## Computed band gaps in crystals that contain fluorine

In this table you will find 9 crystals that contain fluorine. I computed their band gaps with PW91, running Elk. I should add that the structures themselves were relaxed earlier with PBEsol, not with the method used for these values. The mean atomic mass in the table is not a result of the calculations. It follows directly from the formula.

| crystal | band gap (eV) | mean atomic mass (u) |
|---|---|---|
| Ag4AsF (R-3m) | 0.0 | 87.57 |
| SrF2 (fluorite) | 7.1 | 41.87 |
| KMgF3 (cubic perovskite) | 7.4 | 24.08 |
| CsKMg2F6 (Fm-3m) | 6.9 | 33.46 |
| RbF (rock salt) | 5.8 | 52.23 |
| Cu2AsF (P-4m2) | 0.0 | 55.25 |
| CsMgF3 (cubic perovskite) | 7.1 | 42.84 |
| Ag2ClF (P4/mmm) | 0.2 | 67.55 |
| Cu2PF (P-4m2) | 0.0 | 44.27 |

Where the band gap is larger, the mean atomic mass is mostly lower. Compare Ag2ClF and Cu2PF. The band gap is 0.2 eV for Ag2ClF and 0.0 eV for Cu2PF, the mean atomic mass 67.55 u and 44.27 u. Here the crystal with the larger band gap has the higher mean atomic mass, contrary to the trend. Splitting the table into the 3 crystals that contain magnesium and the rest, I find mean values of band gap of 7.1 eV and 2.2 eV.